Maximum gap near the Fermi level, change in volume per atom and distance to the site's neighbours across point defects in crystals that contain selenium

For 12 point defects in crystals that contain selenium, the table gives maximum gap near the Fermi level, change in volume per atom and distance to the site's neighbours. Everything in it was computed with PBEsol in VASP 6.6.1.

| crystal | crystal structure | defect | max. gap near the Fermi level (eV) | change in volume (%) | mean distance to neighbours (Å) |
|---|---|---|---|---|---|
| Mg3ZnSe4 | R-3m | 25% Br | 0.9 | 6.848 | 2.9705 |
| ZnCu2SiSe4 | I-4 | Bi-doped, cell of 32 atoms | 0.3 | 3.455 | 2.7224 |
| MgSe | zinc blende | 6.25% I | 2.4 | 2.944 | 2.9821 |
| Cd2SeS | P3m1 | 11.1% I | 0.7 | 2.438 | 2.9789 |
| Cd5TeSe4 | Imm2 | Bi-doped, cell of 30 atoms | 0.7 | 1.729 | 2.8928 |
| Cd4Se3S | P3m1 | Te-doped, cell of 32 atoms | 0.5 | 1.265 | 2.7582 |
| Zn6TeSeS4 | P3m1 | Au-doped, cell of 36 atoms | 0.4 | 0.325 | 2.5473 |
| NbCu3Se4 | P-42m | Ta-doped, −3% biaxial strain in the (001) plane, cell of 32 atoms | 1.2 | 0.069 | 2.6328 |
| Ga2HgSe4 | I-4 | Cd-doped, cell of 35 atoms | 0.9 | −0.026 | 2.6351 |
| ZnCd3SeS3 | Pm | Li-doped, cell of 32 atoms | 1.2 | −0.046 | 2.4502 |
| Mg3Se2S | Imm2 | Al-doped, cell of 30 atoms | 2.5 | −0.965 | 2.3887 |
| GeSnSe4 | I-4 | 20% Al | 1.1 | −4.193 | 2.4055 |

Broadly, the crystals with a larger distance to the site's neighbours are the ones with a larger change in volume per atom, though there are exceptions. MgSe with 6.25% I doesn't fit that tendency. Its distance to the site's neighbours is larger than that of Mg3ZnSe4 with 25% Br (2.9821 Å against 2.9705 Å), yet its change in volume per atom is smaller (2.944 % against 6.848 %). Of all the crystals listed, Mg3ZnSe4 with 25% Br has the largest change in volume per atom and GeSnSe4 with 20% Al the smallest change in volume per atom: 6.848 % and −4.193 %, respectively. Averaged over the 3 crystals that contain magnesium, the change in volume per atom is 2.942 %, compared with 0.557 % for the others.